For 6 crystals of space group R3m that contain carbon, the minimum optical phonon frequency, maximum zone-centre phonon frequency without LO shift and mean nearest-neighbour distance were calculated with PBEsol using VASP, and the values are given below.

\begin{tabular}{lrrr}
\hline
crystal & min. optical phonon at Γ (cm⁻¹) & max. phonon at Γ, no LO shift (cm⁻¹) & mean nearest-neighbour distance (Å) \\
\hline
Sc2CS & 25.6 & 657.19 & 2.2007 \\
AlGaCO & 142.9 & 694.52 & 1.9297 \\
SiSnC2 & 167.3 & 806.34 & 1.9496 \\
VInC2 & 130.6 & 823.38 & 1.9422 \\
TiSi4C5 & 102.2 & 882.11 & 1.9020 \\
NaCNO & 116.8 & 2267.47 & 1.5115 \\
\hline
\end{tabular}

The mean nearest-neighbour distance ranges from 1.5115 Å for NaCNO to 2.2007 Å for Sc2CS. A tendency is seen for the mean nearest-neighbour distance to fall as the maximum zone-centre phonon frequency without LO shift rises: a higher maximum zone-centre phonon frequency without LO shift mostly goes with a smaller mean nearest-neighbour distance. Against the trend, a higher maximum zone-centre phonon frequency without LO shift is found for SiSnC2 than for AlGaCO (806.34 cm⁻¹ and 694.52 cm⁻¹), whereas the mean nearest-neighbour distance of SiSnC2 is larger: 1.9496 Å, compared with 1.9297 Å.